## Crystals of two elements: elastic constant C12 and volume per atom

The table below lists elastic constant C12 and volume per atom for 12 crystals of two elements, calculated with optB86b-vdW in VASP.

| crystal | structure | C12 (GPa) | volume per atom (Å³) |
|---|---|---|---|
| AuSb2 | fluorite | 71 | 26.625 |
| YAs | rock salt | 23 | 24.270 |
| AlRh7 | Fm-3m | 193 | 13.701 |
| SnSb | rock salt | 18 | 29.113 |
| ScN | rock salt | 103 | 11.333 |
| InSb | zinc blende | 31 | 35.566 |
| AlN | zinc blende | 155 | 10.569 |
| ScIn3 | Cu3Au type | 44 | 22.661 |
| AlIr7 | Fm-3m | 237 | 14.274 |
| NbIr | P4/mmm | 146 | 15.843 |
| CdTe | zinc blende | 34 | 35.223 |
| SnBi | rock salt | 14 | 31.496 |

Broadly, a larger volume per atom comes with a lower elastic constant C12 in this table, although the pattern is not strict. Compare InSb and SnSb: volume per atom 35.566 Å³ and 29.113 Å³, elastic constant C12 31 GPa and 18 GPa. Here the crystal with the larger volume per atom has the higher elastic constant C12, against the trend.